This log entry collects the densities of states near the Fermi level of 12 crystals of space group P3m1 that contain sulfur, calculated at the r2SCAN+rVV10 level in VASP 6.6.1. The geometries used here come from an earlier relaxation with PBE+D3(BJ). The mean atomic mass follows from the formula alone and is not an output of the runs.

```
crystal    DOS within 0.2 eV of the Fermi level (states/eV per atom)  mean atomic mass (u)
Hf2TeSeS2                                                      0.186                104.61
TaMoTe2S2                                                      0.557                 99.37
NbWSe2S2                                                       0.444                 83.13
HfMoTeS3                                                       0.529                 83.04
Ge2Se3S                                                        0.138                 69.04
ZrMoTeS3                                                       0.595                 68.49
NbMoSe2S2                                                      0.451                 68.49
TiReSeS3                                                       0.595                 68.20
Zr2TeS3                                                        0.410                 67.70
Ti3Se5S                                                        0.232                 63.39
ZrHfNbS6                                                       0.283                 61.66
TiMoTeS3                                                       0.481                 61.27
```

The series TiMoTeS3 0.481 states/eV per atom, ZrMoTeS3 0.595 states/eV per atom, HfMoTeS3 0.529 states/eV per atom changes one element down a group, but the density of states near the Fermi level does not move in one direction throughout. No clear relation between mean atomic mass and density of states near the Fermi level shows up in this table. With almost equal mean atomic mass, 69.04 u for Ge2Se3S and 68.49 u for NbMoSe2S2, the two still end up far apart in density of states near the Fermi level, at 0.138 states/eV per atom and 0.451 states/eV per atom. The 5 crystals that contain molybdenum have a mean density of states near the Fermi level of 0.523 states/eV per atom, against 0.327 states/eV per atom for the rest.